Calculated volumes per atom of crystals of space group Fm-3m

For 8 crystals of space group Fm-3m, the volumes per atom were computed at the PET-OMAD-S level with UPET. The results are collected in the table. The mean atomic mass given in the table is derived from the formula, not from the calculations.

```
crystal    volume per atom (Å³)  mean atomic mass (u)
Cs2NiF6                  19.282                  48.7
Cs2PdCl6                 29.233                  65.0
CrW3                     14.704                 150.9
NaSbF6                   18.788                  32.3
ScPb2PS6                 20.409                  68.3
MgNb3                    17.764                  75.8
BaSrZr2O6                14.359                  50.3
Li3Ag                    16.244                  32.2
```

The volume per atom ranges from 14.359 Å³ for BaSrZr2O6 to 29.233 Å³ for Cs2PdCl6. Within this set of crystals, the mean atomic mass shows no evident dependence on the volume per atom.